Minimum direct gaps of crystals that contain antimony: calculated values

Listed below are 8 crystals that contain antimony with their minimum direct gaps. These are calculated values, obtained with mBJ in VASP. All structures had first been relaxed with LDA, and the calculations were made on those. Unlike the other columns, the mean atomic mass is taken from the formula rather than from the calculations.

```
crystal	structure	minimum direct gap (eV)	mean atomic mass (u)
Li2TaSbO6	R3	4.87	41
Al5SbAs2P2	I-4m2	1.71	47
WSb2O6	Aea2	1.72	58
AlSb	wurtzite	1.59	74
InPb2SbO6	P4/mmm	2.77	75
Al2InSb3	P3m1	1.44	89
In4SbAs2P	Pm	0.56	95
InSb	wurtzite	0.62	118
```

Crystals with a higher mean atomic mass tend, on the whole, to have a smaller minimum direct gap. This does not hold for InPb2SbO6 and Al5SbAs2P2. The mean atomic mass of InPb2SbO6 is higher, at 75 u against 47 u, but its minimum direct gap is larger, at 2.77 eV against 1.71 eV. Of the crystals in the table, Li2TaSbO6 has the largest minimum direct gap, at 4.87 eV, and In4SbAs2P has the smallest minimum direct gap, at 0.56 eV. Taking separately the 3 crystals that contain oxygen, I find a mean minimum direct gap of 3.12 eV, compared with 1.18 eV for the other crystals.